All values in the table below are results of calculations with LDA in FLEUR MaX-R8.1. They give the degree of spin polarisation near the Fermi level and net spin moment per atom of 9 crystals of space group P6_3/mmc. Structural relaxation preceded the calculations and was carried out with PBE.

\begin{tabular}{lrr}
\hline
crystal & degree of spin polarisation (\%) & net moment per atom (μB) \\
\hline
TiCuBi & 1.9 & 0.158 \\
CsCoCl3 & 99.8 & 0.600 \\
FeSi & 50.2 & 0.610 \\
MnPtGe & 23.2 & 1.143 \\
MnGaPt & 34.0 & 1.144 \\
Mn3Sn & 41.5 & 1.163 \\
MnInPt & 37.6 & 1.266 \\
Co & 64.1 & 1.583 \\
Fe3Sn & 11.2 & 1.636 \\
\hline
\end{tabular}

With respect to the degree of spin polarisation near the Fermi level, the extremes are CsCoCl3 at 99.8 % and TiCuBi at 1.9 %. For the crystals in the table, the net spin moment per atom does not follow the degree of spin polarisation near the Fermi level in any evident way.